## Crystals that contain arsenic: calculated effective hole mass and band gap

This entry collects effective hole mass and band gap for 7 crystals that contain arsenic. The values come from AM05 calculations carried out in SIESTA.

| crystal | structure | hole mass (mₑ) | band gap (eV) |
|---|---|---|---|
| TiTlAsSe5 | P-1 | 0.9 | 0.6 |
| AlGa2As3 | Cm | 0.1 | 0.7 |
| Ti2Tl2AsPSe10 | Cm | 1.0 | 0.7 |
| Al5InAs6 | P3m1 | 0.3 | 1.1 |
| Al5AsP4 | R3m | 0.4 | 1.3 |
| Ga5AsP4 | R3m | 0.2 | 1.3 |
| Al5AsP4 | Cm | 0.4 | 1.4 |

In terms of band gap, Al5AsP4 (Cm) comes top with 1.4 eV and TiTlAsSe5 bottom with 0.6 eV. The band gap shows no obvious dependence on the effective hole mass across the table. Splitting the table, the 4 crystals that contain phosphorus give a mean band gap of 1.2 eV, while the others give 0.8 eV.